Films that contain thallium: computed band gap and electron affinity

The table lists the band gap and electron affinity of 7 films that contain thallium, which we calculate with PBE in GPAW. We take the crystal structures as relaxed with PBEsol and do not relax them again.

```
crystal         crystal structure    film  band gap (eV)  electron affinity (eV)
In2TlP3(11-20)               P3m1   4.2 Å            1.7                     3.5
KTlBr2(11-20)               P-3m1   4.5 Å            3.4                     2.0
InTlSe2(101)               I4/mcm   5.2 Å            1.4                     3.2
ScTlSe2(11-20)               R-3m   5.9 Å            0.5                     3.8
GaTlAsP(11-20)               P3m1   4.1 Å            1.7                     3.7
NaTlF2(11-20)                R-3m   7.0 Å            3.1                     2.2
GaTlTe2(101)               I4/mcm  10.5 Å            0.5                     4.1
```

The table shows a tendency for the band gap to decrease as the electron affinity increases. A case that does not fit is the comparison of GaTlAsP(11-20) (electron affinity 3.7 eV, band gap 1.7 eV) with InTlSe2(101) (electron affinity 3.2 eV, band gap 1.4 eV), where the larger electron affinity is accompanied by a larger band gap.